## Degree of spin polarisation near the Fermi level and net spin moment per atom of crystals of space group F-43m from calculation

Calculations with LAK in VASP supplied the degree of spin polarisation near the Fermi level and net spin moment per atom shown here for 9 crystals of space group F-43m. Geometries come from an earlier relaxation with PBE. Only the formula is needed for the mean atomic mass, so it is not a result of the calculations.

```
crystal      degree of spin polarisation (%)  mean atomic mass (u)  net moment per atom (μB)
TaRuGePbO6                                98                    66                       0.1
BaSrMgReO6                               100                    53                       0.1
BaSrCrBiO6                                87                    58                       0.1
CaTaFePbO6                                43                    58                       0.2
BaSrCrBiSe6                               12                    96                       0.3
CoNi2Pd                                   73                    71                       0.9
HfNbFe4                                   21                    82                       1.3
ZrNbFe4                                   30                    68                       1.3
FeCoNi2                                   75                    58                       1.6
```

At 100 %, the degree of spin polarisation near the Fermi level of BaSrMgReO6 is the highest listed. BaSrCrBiSe6 sits at the other end with 12 %. Crystals with a higher mean atomic mass mostly have a lower degree of spin polarisation near the Fermi level, though there are exceptions. TaRuGePbO6 and CaTaFePbO6 run against this tendency: TaRuGePbO6 has the higher mean atomic mass of the two (66 u against 58 u), yet its degree of spin polarisation near the Fermi level is higher (98 % against 43 %). Of the entries, 4 contain oxygen. Their mean degree of spin polarisation near the Fermi level is 82 %, against 42 % for the remainder. Whether every one of these crystals can be made is not shown by calculations like these, and some exist only on paper.